The density and volume per atom of 11 crystals with the cubic perovskite structure were calculated with VASP 6.6.1 at the PBE level and are collected in the table. Note on the columns: the mean atomic mass is taken from the formula, not calculated.

```
crystal  mean atomic mass (u)  density (g/cm³)  volume per atom (Å³)
KNbO3                    36.0              4.6                  13.0
ScSbSe3                  80.7              5.0                  27.0
ZrInS3                   60.4              4.3                  23.5
SmAuSe3                 116.8              7.5                  26.0
NaWF3                    52.8              6.5                  13.5
KMgF3                    24.1              3.0                  13.2
NaPtCl3                  64.9              4.5                  24.1
RuMoGe3                  83.0              6.7                  20.5
CrPtSe3                  96.8              6.5                  24.7
MgZnTe3                  94.5              5.2                  30.4
CdIrS3                   80.2              6.3                  21.0
```

Of these crystals, MgZnTe3 has the largest volume per atom, at 30.4 Å³, whilst KNbO3 has the smallest volume per atom, at 13.0 Å³. The mean atomic mass generally follows the volume per atom: where one is larger, the other is usually higher. One exception is NaPtCl3, whose volume per atom of 24.1 Å³ is larger than the 20.5 Å³ of RuMoGe3, whilst its mean atomic mass, 64.9 u, is lower than 83.0 u. Of the crystals listed, 3 contain selenium. Their mean volume per atom is 25.9 Å³, compared with 19.9 Å³ for the rest.